# Volume per atom and density of elemental crystals

For 11 elemental crystals, the volume per atom and density given here were calculated with BLYP, using VASP 6.6.1.

```json
[
  {"crystal": "Sb", "structure": "diamond", "volume per atom (Å³)": 45.89, "density (g/cm³)": 4.41},
  {"crystal": "Se", "structure": "bcc", "volume per atom (Å³)": 22.74, "density (g/cm³)": 5.77},
  {"crystal": "K", "structure": "P6_3/mmc", "volume per atom (Å³)": 76.18, "density (g/cm³)": 0.85},
  {"crystal": "Ge", "structure": "Pm-3m", "volume per atom (Å³)": 21.89, "density (g/cm³)": 5.51},
  {"crystal": "Ta", "structure": "Pm-3m", "volume per atom (Å³)": 21.56, "density (g/cm³)": 13.94},
  {"crystal": "Ti", "structure": "fcc", "volume per atom (Å³)": 17.74, "density (g/cm³)": 4.48},
  {"crystal": "Rh", "structure": "bcc", "volume per atom (Å³)": 15.34, "density (g/cm³)": 11.14},
  {"crystal": "Sc", "structure": "fcc", "volume per atom (Å³)": 24.99, "density (g/cm³)": 2.99},
  {"crystal": "La", "structure": "Pm-3n", "volume per atom (Å³)": 39.90, "density (g/cm³)": 5.78},
  {"crystal": "I", "structure": "I4/mmm", "volume per atom (Å³)": 41.89, "density (g/cm³)": 5.03},
  {"crystal": "Cs", "structure": "P6/mmm", "volume per atom (Å³)": 125.77, "density (g/cm³)": 1.75}
]
```

As a rule, though with some exceptions, the crystals with the higher densities have the smaller volumes per atom. Not every pair follows the pattern. For La and Ti, the densities are 5.78 g/cm³ and 4.48 g/cm³, so La has the higher density, yet the volumes per atom are 39.90 Å³ and 17.74 Å³, and the volume per atom of La is the larger one. The atoms of La are heavier on average than those of Ti (138.9 u against 47.9 u). Because density is mean atomic mass over volume per atom, this explains why La is denser despite its larger volume per atom. Of all entries, Rh has the smallest volume per atom at 15.34 Å³, and Cs the largest at 125.77 Å³.